# Calculated work function and density of states near the Fermi level of films with (001) faces

For 13 films with (001) faces, the work function and density of states near the Fermi level were computed with PBE, using PySCF. The results are given in the table. The crystal structures had been relaxed with PBEsol before these calculations.

| crystal | crystal structure | film | work function (eV) | DOS within 0.2 eV of the Fermi level (states/eV per atom) |
|---|---|---|---|---|
| WP(001) | Pnma | 6.2 Å | 4.981 | 0.78 |
| YSb(001) | rock salt | 12.2 Å | 4.273 | 0.12 |
| HoN(001) | rock salt | 4.8 Å | 1.841 | 2.10 |
| LaTe(001) | rock salt | 12.8 Å | 2.998 | 0.65 |
| WSi2(001) | I4/mmm | 11.7 Å | 4.536 | 0.49 |
| Al4Cu(001) | I4/m | 7.9 Å | 4.244 | 0.30 |
| ZrGe(001) | rock salt | 10.8 Å | 4.388 | 0.22 |
| MoGe2(001) | I4/mmm | 8.2 Å | 4.536 | 0.69 |
| WSiGe(001) | – | 8 Å, Ge at the surface | 4.479 | 0.56 |
| Ta(001) | bcc | 6.6 Å | 3.868 | 1.20 |
| Ti2N(001) | I4_1/amd | 4.4 Å | 3.299 | 0.57 |
| Ag(001) | fcc | 10.3 Å | 4.189 | 0.25 |
| Al(001) | fcc | 4.0 Å | 4.726 | 0.53 |

The density of states near the Fermi level and the work function do not appear to be related in any clear way for these crystals. Of the crystals in the table, 3 contain tungsten. Their mean work function is 4.665 eV, while the others average 3.836 eV.